This table lists the mean nearest-neighbour distance and minimum optical phonon frequency of 15 crystals of space group I4/mmm, which I calculated with CHGNet 0.3.0 in the chgnet package.

| crystal | mean nearest-neighbour distance (Å) | min. optical phonon at Γ (cm⁻¹) |
|---|---|---|
| Bi2TeO2 | 2.58 | 14 |
| WGe2 | 2.66 | 91 |
| K2La2Hf3O10 | 2.17 | −94 |
| Sc4AlN5 | 2.12 | −211 |
| SrC2 | 1.77 | 144 |
| MgC2 | 1.57 | 242 |
| Bi2SeO2 | 2.54 | −38 |
| Sr2ZrO4 | 2.19 | −137 |
| K2La2Sn3O10 | 2.17 | −116 |
| Sr2SnO4 | 2.16 | 48 |
| LaCo2B2 | 2.21 | 77 |
| Bi2SO2 | 2.51 | −80 |
| MnIn2F4 | 2.21 | 27 |
| BaRu2As2 | 2.65 | 48 |
| FeNi2 | 2.47 | 117 |

I find the highest minimum optical phonon frequency for MgC2 (242 cm⁻¹) and the lowest minimum optical phonon frequency for Sc4AlN5 (−211 cm⁻¹). Across this table, the minimum optical phonon frequency shows no clear dependence on the mean nearest-neighbour distance. For Sr2ZrO4 I get a mean nearest-neighbour distance of 2.19 Å and for Sr2SnO4 one of 2.16 Å, nearly the same. The minimum optical phonon frequency, however, is −137 cm⁻¹ for Sr2ZrO4 and 48 cm⁻¹ for Sr2SnO4. For the 7 crystals that contain oxygen, the minimum optical phonon frequency averages −58 cm⁻¹, against 67 cm⁻¹ for the remaining ones. The minimum optical phonon frequency rises at each step along Bi2SO2 −80 cm⁻¹, Bi2SeO2 −38 cm⁻¹, Bi2TeO2 14 cm⁻¹, where one element moves down its group. In this table, a negative frequency stands for an imaginary one. An imaginary frequency means that the structure is not stable in this form.